The table below covers 14 crystals that contain tin. The minimum direct gaps in it were calculated with HSE06@PBE, using GPAW. We took the structures as relaxed with PBEsol and then ran the calculations on them. The mean atomic mass isn't something we calculated. It follows directly from the formula.

| crystal | mean atomic mass (u) | minimum direct gap (eV) |
|---|---|---|
| Ag2SnBr6 (Fm-3m) | 90.4 | 1.616 |
| Cs2SnPbCl6 (P4/m) | 80.4 | 1.946 |
| CaSnPbCl6 (P312) | 64.3 | 3.743 |
| CaHf2SnO6 (P4/mmm) | 61.2 | 4.050 |
| HfSnO4 (P-4m2) | 60.2 | 3.670 |
| GeSn3O8 (C2/m) | 46.4 | 2.704 |
| ZnSn2F6 (Immm) | 46.3 | 4.545 |
| K2SnCl6 (P2_1/c) | 45.5 | 4.251 |
| ZrGe2SnO6 (Amm2) | 45.1 | 2.779 |
| Ca3SnH2 (Cmcm) | 40.2 | 0.650 |
| Mg2GeSnN4 (Pc) | 37.0 | 3.001 |
| SnSiO4 (I4_1/a) | 35.1 | 3.916 |
| SiGe2SnO8 (Immm) | 35.0 | 3.818 |
| Si5SnC6 (Cm) | 27.6 | 2.094 |

Among these crystals, ZnSn2F6 has the largest minimum direct gap, 4.545 eV, while Ca3SnH2 has the smallest, 0.650 eV. So here the minimum direct gap doesn't follow the mean atomic mass in any obvious way. For GeSn3O8 and ZnSn2F6 the mean atomic mass hardly differs (46.4 u and 46.3 u), while the minimum direct gap clearly does (2.704 eV and 4.545 eV).